### Films that contain potassium: calculated band gap, ionisation energy and electron affinity

We calculated the band gap, ionisation energy and electron affinity of 14 films that contain potassium with HSE06@PBE in GPAW 26.7.0. The table gives the values. The geometries came from an earlier relaxation with PBEsol.

| crystal | crystal structure | film | band gap (eV) | ionisation energy (eV) | electron affinity (eV) |
|---|---|---|---|---|---|
| KYF4(11-20) | R-3m | 7.9 Å | 8.500 | 9.4 | 0.92 |
| KClO4(001) | Pnma | 7.3 Å | 7.646 | 8.9 | 1.24 |
| KClO3(010) | – | 8 Å, O at the surface | 6.781 | 7.7 | 0.97 |
| K2BrCl(11-20) | R-3m | 4.5 Å | 5.385 | 6.8 | 1.38 |
| KTlCl2(10-10) | P-3m1 | 15.0 Å | 4.612 | 6.8 | 2.18 |
| K2MgH2F2(001) | I4/mmm | 6.6 Å | 4.346 | 5.1 | 0.73 |
| K2PtH4(100) | I4/mmm | 11.3 Å | 3.743 | 5.8 | 2.10 |
| KNa2SbS4(001) | I-42m | 3.9 Å | 3.536 | 7.0 | 3.46 |
| K3Se2Cl3O7(010) | – | 8 Å, Se at the surface | 3.528 | 6.5 | 2.95 |
| K4TeSe(11-20) | R-3m | 5.6 Å | 2.532 | 4.1 | 1.59 |
| RbKPtC2(11-20) | – | 10 Å, Rb at the surface | 1.582 | 2.7 | 1.14 |
| K2PtC2(11-20) | – | 10 Å, K at the surface | 1.511 | 3.0 | 1.45 |
| KHgSe(001) | – | 7 Å, K at the surface | 1.510 | 3.6 | 2.11 |
| KSr2AsI2(11-20) | P-6m2 | 6.7 Å | 0.789 | 3.0 | 2.18 |

Of the crystals in the table, KYF4(11-20) had the largest band gap, at 8.500 eV, and KSr2AsI2(11-20) the smallest band gap, at 0.789 eV. Across the table, the ionisation energy was generally higher for crystals whose band gap was larger. Against this tendency, K2MgH2F2(001) had a larger band gap than KNa2SbS4(001) (4.346 eV against 3.536 eV) but an ionisation energy that was lower (5.1 eV against 7.0 eV).